# Crystals that contain platinum, computed shear modulus and elastic constant C13

10 crystals that contain platinum are listed below with their shear modulus and elastic constant C13. All values were calculated with PET-OMat-S in UPET.

| crystal | structure | shear modulus (GPa) | C13 (GPa) |
|---|---|---|---|
| CrCd2Pt2Ru | R3m | 18.57 | 33 |
| Sr2MnPtO6 | P4/mmm | 55.24 | 95 |
| Ag2PtIr3 | P4mm | 84.64 | 135 |
| Fe3CoNiPt | P4mm | 67.72 | 173 |
| Ni2Pt2Si3Ge | P4mm | 48.83 | 128 |
| Li2NiAg4Pt | R-3m | 20.52 | 52 |
| LiPdPt6 | P4/mmm | 76.61 | 161 |
| PtRu4 | P-3m1 | 111.17 | 167 |
| Al4Ni3Cu2Pt | P3m1 | 44.96 | 84 |
| Na4PdPt | R-3m | 7.49 | 16 |

For PtRu4 the shear modulus is 111.17 GPa, the highest shear modulus listed. For Na4PdPt it is 7.49 GPa, the lowest shear modulus listed. Where the shear modulus is higher, the elastic constant C13 is usually higher too. Compare Ag2PtIr3 and Fe3CoNiPt: shear modulus 84.64 GPa against 67.72 GPa, elastic constant C13 135 GPa against 173 GPa. Despite the higher shear modulus, Ag2PtIr3 has the lower elastic constant C13.